## Films that contain molybdenum: density of states near the Fermi level and work function

Here we have calculated the density of states near the Fermi level and work function for 7 films that contain molybdenum, using PBEsol as the method and GPAW 26.7.0 as the program, and collected the results in a table. Before these calculations, the crystal structures had already been relaxed with a different method, LDA.

| crystal | crystal structure | film | DOS within 0.2 eV of the Fermi level (states/eV per atom) | work function (eV) |
|---|---|---|---|---|
| Ta5W7Mo2(100) | – | 11 Å, Mo at the surface | 1.2 | 4.12 |
| Nb2W3Mo2(100) | C2/m | 9.9 Å | 0.8 | 3.92 |
| Mo3P2C(10-10) | – | 8 Å, C at the surface | 0.6 | 4.32 |
| Mo3AsP2(10-10) | – | 8 Å, As at the surface | 0.6 | 4.72 |
| MoSiC2(11-20) | P6_3mc | 7.7 Å | 0.5 | 4.68 |
| MoP(11-20) | WC type | 4.8 Å | 0.4 | 4.76 |
| TaMoN2(10-10) | P-3m1 | 9.9 Å | 0.4 | 4.33 |

There is a clear inverse trend between the density of states near the Fermi level and the work function. On the whole, the crystals with a higher density of states near the Fermi level show a smaller work function. We should not expect the rule to hold for every pair. For Mo3AsP2(10-10) and TaMoN2(10-10), the density of states near the Fermi level values are 0.6 states/eV per atom and 0.4 states/eV per atom, so Mo3AsP2(10-10) has the higher one, but the work function values are 4.72 eV and 4.33 eV, and the work function of Mo3AsP2(10-10) is larger.